Below are calculated band gaps for 10 crystals that contain antimony. The calculations used HSEsol and ran in VASP. The crystal structures were relaxed beforehand with a different method, r2SCAN. The mean atomic mass is not a calculated result. It follows directly from each formula.

```json
[
  {"crystal": "Cd3Sb2", "structure": "Pn-3m", "mean atomic mass (u)": 116.2, "band gap (eV)": 0.000},
  {"crystal": "In5SbAs2P2", "structure": "R3m", "mean atomic mass (u)": 90.8, "band gap (eV)": 0.000},
  {"crystal": "Ga2SbAs2P", "structure": "Imm2", "mean atomic mass (u)": 73.7, "band gap (eV)": 0.000},
  {"crystal": "TaNb3Sb2As2", "structure": "Pmm2", "mean atomic mass (u)": 106.6, "band gap (eV)": 0.000},
  {"crystal": "Al3Ga6In2SbP12", "structure": "C2", "mean atomic mass (u)": 50.9, "band gap (eV)": 0.295},
  {"crystal": "AlGa3In2Sb6", "structure": "P3m1", "mean atomic mass (u)": 99.7, "band gap (eV)": 0.336},
  {"crystal": "GaIn2SbAs2", "structure": "Imm2", "mean atomic mass (u)": 95.2, "band gap (eV)": 0.391},
  {"crystal": "IrSb3", "structure": "Im-3", "mean atomic mass (u)": 139.4, "band gap (eV)": 0.651},
  {"crystal": "GaIn2SbP2", "structure": "Imm2", "mean atomic mass (u)": 80.5, "band gap (eV)": 0.963},
  {"crystal": "FeSb2S4", "structure": "Pnma", "mean atomic mass (u)": 61.1, "band gap (eV)": 1.294}
]
```

Does the mean atomic mass follow the band gap here? Not in any clear way.